Listed below are 14 crystals of four elements together with their effective electron mass, effective hole mass and minimum direct gap. These values were obtained from calculations with PBE performed in SIESTA. The calculations themselves did not show that all the crystals were attainable, and some were known only as theoretical structures.

```
crystal     structure  electron mass (mₑ)  hole mass (mₑ)  minimum direct gap (eV)
LuScSi2O7          C2                2.29            2.98                     4.71
CsY2AsC          P4mm                0.68            0.69                     0.41
ScGaSi2O7          C2                0.62            2.30                     3.92
KLiTa2O6          R32                0.49            2.16                     2.39
Sr2TiSnO6        Amm2                0.46            1.21                     2.95
CaAgOF         P4/nmm                0.38            1.24                     0.33
K2CuBr2Cl        P3m1                0.37            2.37                     1.45
Al5InAs3P3         Cm                0.35            0.26                     1.40
Sc2GaInO6       P-3m1                0.28            0.64                     1.92
Cs2SnPbCl6     P4/mmm                0.23            0.14                     1.31
Al2Ga3InN6         Cm                0.19            0.55                     1.72
Al2GaIn2P5         C2                0.12            0.24                     1.69
Ag6TeSI2           C2                0.10            0.83                     0.66
Zn4CdSe4S         R3m                0.10            0.35                     0.85
```

In most cases, a larger effective hole mass was accompanied by a larger effective electron mass. An exception to this tendency was K2CuBr2Cl: its effective hole mass was larger than that of CsY2AsC (2.37 mₑ against 0.69 mₑ), yet its effective electron mass was smaller (0.37 mₑ against 0.68 mₑ). The 6 crystals that contain oxygen had a mean effective hole mass of 1.75 mₑ, against 0.68 mₑ for the others.